Films that contain cadmium: ionisation energy, minimum direct gap, mean nearest-neighbour distance and electron affinity

The table below lists the ionisation energy, minimum direct gap, mean nearest-neighbour distance and electron affinity of 6 films that contain cadmium. All values were calculated with PBEsol+D3 in SIESTA 5.4.2.

```
crystal,crystal structure,film,ionisation energy (eV),minimum direct gap (eV),mean nearest-neighbour distance (Å),electron affinity (eV)
Zn2CdO3(110),Cmc2_1,10.1 Å,5.8,0.9,1.97,4.866
CdS(11-20),wurtzite,4.1 Å,6.1,2.6,2.45,3.502
HgCdTe2(100),Pmn2_1,6.9 Å,5.2,1.8,2.77,3.407
CdO(11-20),wurtzite,5.4 Å,5.8,0.9,2.14,4.896
CaCdF4(100),Pmmn,5.8 Å,6.6,3.8,2.28,2.785
CdTe(11-20),wurtzite,6.9 Å,5.4,2.1,2.77,3.284
```

In this table, a larger electron affinity mostly comes with a smaller minimum direct gap. We should read this as a tendency, since not every pair of crystals follows it. One exception is given by CdS(11-20) and HgCdTe2(100), with values of electron affinity of 3.502 eV and 3.407 eV and values of minimum direct gap of 2.6 eV and 1.8 eV. Here the crystal with the larger electron affinity, CdS(11-20), has the larger minimum direct gap.